We run mBEEF calculations in VASP on 8 crystals that contain arsenic and collect their band gaps in the table below. We take the crystal structures as relaxed beforehand with HSE06, and compute everything here on top of them. The formula alone fixes the mean atomic mass, so that column needs no calculation.

```
crystal       structure  band gap (eV)  mean atomic mass (u)
ZnSnAs2           I-42d            0.3                  83.5
Mg2Ge2Sb3As          C2            0.7                  79.3
MgGeSbAs     I2_12_12_1            0.8                  73.4
ZnSnAsP      I2_12_12_1            0.7                  72.5
ZnSnAsP             P-4            0.7                  72.5
Mg2Ge2SbAs3          C2            1.0                  67.5
MgGeAs2           I-42d            1.3                  61.7
GaAlAs2           I-42d            1.8                  61.6
```

The band gap runs from 0.3 eV for ZnSnAs2 up to 1.8 eV for GaAlAs2. When the band gap goes up, the mean atomic mass mostly goes down. Not every pair follows it. MgGeSbAs has a band gap of 0.8 eV and ZnSnAsP (I2_12_12_1) one of 0.7 eV, but the mean atomic mass of MgGeSbAs is 73.4 u, which is higher than the 72.5 u of ZnSnAsP (I2_12_12_1).